Mean nearest-neighbour distance, surface energy and band gap of films with (10-10) faces that contain sulfur

The table lists the mean nearest-neighbour distance, surface energy and band gap of 11 films with (10-10) faces that contain sulfur, calculated with r2SCAN in the unnamed plane-wave code.

| crystal | crystal structure | film | mean nearest-neighbour distance (Å) | surface energy (J/m²) | band gap (eV) |
|---|---|---|---|---|---|
| Al2S3(10-10) | R-3c | 3.5 Å | 2.2763 | 0.18 | 3.486 |
| Zn2CdHg3Se3S3(10-10) | P31m | 6.2 Å | 2.3883 | 0.28 | 2.065 |
| In2S3(10-10) | R-3c | 5.7 Å | 2.4262 | 0.37 | 2.312 |
| Mg2SnS3(10-10) | P-3m1 | 13.1 Å | 2.4957 | 0.66 | 1.381 |
| LuS(10-10) | NiAs type | 18.8 Å | 2.6920 | 0.97 | 0.000 |
| CdS(10-10) | wurtzite | 10.7 Å | 2.4850 | 0.42 | 1.872 |
| ZrS(10-10) | NiAs type | 5.8 Å | 2.6016 | 1.05 | 0.000 |
| ZnS(10-10) | P6_3mc | 7.8 Å | 2.2158 | 0.89 | 1.424 |
| TiS(10-10) | NiAs type | 5.6 Å | 2.4227 | 0.95 | 0.000 |
| ZnHgS2(10-10) | P6_3mc | 6.8 Å | 2.3201 | 0.33 | 1.292 |
| MgCd5SeS5(10-10) | P31m | 12.4 Å | 2.4857 | 0.43 | 2.265 |

- A higher surface energy mostly goes with a smaller band gap in this table.
- Against this tendency, MgCd5SeS5(10-10) has a higher surface energy than ZnHgS2(10-10) (0.43 J/m² against 0.33 J/m²) and still a larger band gap (2.265 eV against 1.292 eV).
- Compare In2S3(10-10) and Zn2CdHg3Se3S3(10-10) as well. The surface energy of In2S3(10-10) (0.37 J/m²) is higher than that of Zn2CdHg3Se3S3(10-10) (0.28 J/m²), while the band gap of In2S3(10-10) is larger, with 2.312 eV against 2.065 eV.
- For the 3 crystals that contain cadmium, the surface energy averages 0.38 J/m². The other crystals average 0.68 J/m².